Calculated values of densities for 8 crystals of three elements are collected in the table. The calculations used PBEsol+D3 in VASP. The column of mean atomic mass follows from the formula alone.

| crystal | density (g/cm³) | mean atomic mass (u) |
|---|---|---|
| BiClO (P4/nmm) | 8.008 | 86.81 |
| MgGeP2 (I-42d) | 3.078 | 39.72 |
| MgAl2C2 (P-3m1) | 3.047 | 20.46 |
| SrAuSi3 (I4mm) | 6.593 | 73.77 |
| AgGaS2 (I-42d) | 4.936 | 60.43 |
| BPO4 (I-4) | 2.826 | 17.63 |
| BaTiO3 (P4mm) | 6.137 | 46.64 |
| TlCu2S2 (I4/mmm) | 7.410 | 79.12 |

As a rule, a higher mean atomic mass goes with a higher density in this table. AgGaS2 runs against this: its mean atomic mass is higher than that of BaTiO3 (60.43 u against 46.64 u), yet its density, 4.936 g/cm³, is lower than the 6.137 g/cm³ of BaTiO3. The volume per atom explains it. For AgGaS2 it is 20.3 Å³, for BaTiO3 only 12.6 Å³. With density given by mean atomic mass over volume per atom, the extra room in AgGaS2 makes it the less dense crystal even though its atoms are heavier. With 8.008 g/cm³, BiClO has the highest density in the table, while BPO4 has the lowest, 2.826 g/cm³.